### Sheets that contain platinum compared by band gap and mean nearest-neighbour distance

Each row gives the calculated band gap and mean nearest-neighbour distance of one of 8 sheets that contain platinum (optB88-vdW, CP2K).

```
crystal              form  band gap (eV)  mean nearest-neighbour distance (Å)
NbPtSnSe6    single layer          0.000                               2.5991
PtSnSe4          2 layers          0.637                               2.5949
PtTeS        single layer          0.826                               2.5604
PtSe2            3 layers          0.184                               2.5480
NbPtSnSe4S2  single layer          0.000                               2.5432
Pt4Te3SeS4   single layer          0.980                               2.5327
Pt2TeSeS2    single layer          1.104                               2.5088
NbPtSnS6     single layer          0.000                               2.4565
```

Sorting by mean nearest-neighbour distance gives no clear order in band gap. NbPtSnSe6 and PtSnSe4 almost match in mean nearest-neighbour distance (2.5991 Å against 2.5949 Å). Their band gaps, 0.000 eV and 0.637 eV, do not.